**Crystals of space group R3m: calculated elastic constant C33, longitudinal speed of sound and elastic constant C12**

For 10 crystals of space group R3m, the elastic constant C33, longitudinal speed of sound and elastic constant C12 given below were computed with UPET 0.3.1 at the PET-OMat-S level.

```
crystal      C33 (GPa)  longitudinal speed of sound (km/s)  C12 (GPa)
Cs2MoBr3Cl3         15                               1.952       5.94
BaZrPI              62                               3.563      21.30
CuAgBr2             61                               2.892      25.62
ZnBe3Se3S          148                               5.657      41.45
SiGe3C             198                               5.683      43.63
Be4CdTeS4          109                               5.088      54.12
Al5NiPt            190                               4.952      80.22
Hf2CoNiSi2         242                               5.237     101.00
TaAlSiC            290                               5.941     110.28
TaNb3Co8           377                               5.921     132.74
```

With some exceptions, the crystals with a higher elastic constant C33 also show a higher longitudinal speed of sound. A counterexample is given by Al5NiPt and ZnBe3Se3S. With an elastic constant C33 of 190 GPa, Al5NiPt exceeds ZnBe3Se3S (148 GPa) in this respect, but its longitudinal speed of sound, 4.952 km/s, is lower than the 5.657 km/s found for ZnBe3Se3S. Of all entries, TaAlSiC shows the highest longitudinal speed of sound, 5.941 km/s, whereas the longitudinal speed of sound of Cs2MoBr3Cl3, 1.952 km/s, is the lowest.